Point defects in crystals that contain indium: maximum gap near the Fermi level and maximum atomic spin moment

All values in the table below are results of calculations with WC in SIESTA. They give the maximum gap near the Fermi level and maximum atomic spin moment of 7 point defects in crystals that contain indium. The structures used here are those obtained earlier by relaxation with PBEsol.

| crystal | crystal structure | defect | max. gap near the Fermi level (eV) | max. spin moment of an atom (μB) |
|---|---|---|---|---|
| ScAl2InO6 | R3 | Zn-doped, cell of 40 atoms | 3.2 | 0.101 |
| AlInO3 | R32 | Al vacancy, cell of 39 atoms | 2.3 | 0.324 |
| AlGa2InO6 | R3 | Ga vacancy (site 2 of 2), cell of 39 atoms | 2.4 | 0.411 |
| Mg2AlIn3O8 | R-3m | In vacancy, cell of 27 atoms | 2.0 | 0.432 |
| Al3InO6 | Cm | 8.33% N | 2.5 | 0.499 |
| Ga2InAs3 | I-4m2 | Ti-doped, cell of 30 atoms | 0.6 | 0.796 |
| InFe3O6 | R3 | Co-doped, cell of 40 atoms | 0.4 | 3.773 |

The maximum gap near the Fermi level and the maximum atomic spin moment tend to move in opposite directions across the table. The tendency does not hold for Al3InO6 with 8.33% N and the Al vacancy in AlInO3. With a maximum gap near the Fermi level of 2.5 eV, Al3InO6 with 8.33% N exceeds the Al vacancy in AlInO3 (2.3 eV), but the maximum atomic spin moment of Al3InO6 with 8.33% N, 0.499 μB, is larger than that of the Al vacancy in AlInO3, 0.324 μB.